Here are 6 crystals that contain calcium with their formation energy, Fermi velocity and volume per atom. None of these numbers were measured. They come from PBEsol calculations run in GPAW 26.7.0.

```
crystal                formation energy (eV/atom)  mean Fermi velocity (×10⁵ m/s)  volume per atom (Å³)
CaCd2 (I4/mmm)                            -0.2726                             7.9                24.358
CaMg3 (Fm-3m)                             -0.0574                             6.4                25.419
CaLiGa2 (F-43m)                           -0.2773                             5.7                19.040
CaHgBi (half-Heusler)                     -0.4611                             4.9                30.450
Ca2GaSn (Amm2)                            -0.6167                             4.4                27.612
CaPtO2 (R-3m)                             -1.4257                             1.8                14.848
```

The formation energy ranges from -1.4257 eV/atom for CaPtO2 up to -0.0574 eV/atom for CaMg3. The Fermi velocity and the formation energy tend to rise together. Where the Fermi velocity is higher, the formation energy is usually higher too. The tendency does not hold for CaCd2 and CaMg3. With 7.9 ×10⁵ m/s against 6.4 ×10⁵ m/s, CaCd2 has the higher Fermi velocity, but with -0.2726 eV/atom against -0.0574 eV/atom, its formation energy is lower.